### Computed density, Young's modulus, transverse speed of sound and bulk modulus for a set of crystals that contain nickel

This table lists 12 crystals that contain nickel together with their density, Young's modulus, transverse speed of sound and bulk modulus, each computed with PET-OMat-S as implemented in UPET.

```
crystal    structure  density (g/cm³)  Young's modulus (GPa)  transverse speed of sound (km/s)  bulk modulus (GPa)
Al6CoNi2       P-31m              4.5                 116.05                               3.1               115.3
Ni2PdPt        I-4m2             13.1                 177.43                               2.2               194.5
MnFe2Ni3        P2/m              8.3                 169.23                               2.8               119.1
NiCu2Ru           Cm              9.8                 159.20                               2.5               184.2
Ni3Sn2Bi2         Cm             10.0                  86.90                               1.8                84.9
Fe2NiPd5      I4/mmm             10.3                 183.88                               2.6               146.8
FeCo2Ni         C2/m              8.7                 193.06                               2.9               175.4
NiPt3As8         R-3              9.6                 176.94                               2.7               131.1
CoNi2Cu         C2/m              9.0                 214.26                               3.0               185.8
CoNi2PtB4         Pm              9.9                 247.27                               3.1               268.0
Hf2NiRu       P4/mmm             13.0                 155.87                               2.1               166.8
Al3Fe2Ni3       Amm2              6.5                 170.28                               3.1               166.3
```

Of the crystals considered, Ni2PdPt has the highest density, at 13.1 g/cm³, whereas Al6CoNi2 has the lowest, at 4.5 g/cm³. The transverse speed of sound and the density broadly move in opposite directions: where the former is higher, the latter is usually lower. CoNi2PtB4 and MnFe2Ni3 run counter to this tendency. The transverse speed of sound of CoNi2PtB4 (3.1 km/s) exceeds that of MnFe2Ni3 (2.8 km/s), whereas the density of CoNi2PtB4 (9.9 g/cm³) is higher than that of MnFe2Ni3 (8.3 g/cm³).